### Computed lattice parameter a and band gap of selected crystals of space group P-43m

Using VASP 6.6.1 with MS2, the lattice parameter a and band gap of 7 crystals of space group P-43m were calculated, and they are listed in the following table.

<table>
<tr><th>crystal</th><th>a (Å)</th><th>band gap (eV)</th></tr>
<tr><td>GaAl3N4</td><td>4.389</td><td>3.729</td></tr>
<tr><td>In4AsP3</td><td>5.951</td><td>0.728</td></tr>
<tr><td>Si7Sn</td><td>5.570</td><td>0.612</td></tr>
<tr><td>AlIn3Sb4</td><td>6.426</td><td>0.502</td></tr>
<tr><td>In4SbP3</td><td>6.056</td><td>0.331</td></tr>
<tr><td>In4As3P</td><td>6.047</td><td>0.223</td></tr>
<tr><td>In4BiP3</td><td>6.102</td><td>0.000</td></tr>
</table>

Crystals with a larger lattice parameter a mostly have a smaller band gap. The tendency does not hold for AlIn3Sb4 and In4As3P. Although the lattice parameter a of AlIn3Sb4 is larger (6.426 Å against 6.047 Å), its band gap is larger (0.502 eV against 0.223 eV). Taking the 4 crystals that contain phosphorus separately, their mean band gap is 0.321 eV, compared with 1.614 eV for the remaining crystals.